This table lists the shear modulus and minimum direct gap of 11 crystals of space group I4/mmm, which I calculated with r2SCAN in the unnamed code.

```
crystal      shear modulus (GPa)  minimum direct gap (eV)
SrO2                          49                     3.48
Sc2AlN3                      170                     0.79
Cd3Br4F2                      11                     2.55
Zr2N2O                        41                     2.39
Sc3In2N5                     133                     0.98
Na4LiH5                       23                     4.49
Na4MgTe2Cl2                   16                     2.02
Ba3Zr2O7                      70                     3.83
BaO2                          40                     2.69
SrCu2S2                       28                     1.44
Ba8Sb4H2O                     22                     0.96
```

Of all the crystals here, Sc2AlN3 has the highest shear modulus (170 GPa) and Cd3Br4F2 the lowest shear modulus (11 GPa). The shear modulus and the minimum direct gap appear unrelated in this set of crystals. The 3 crystals that contain nitrogen have a mean shear modulus of 115 GPa, the others one of 32 GPa.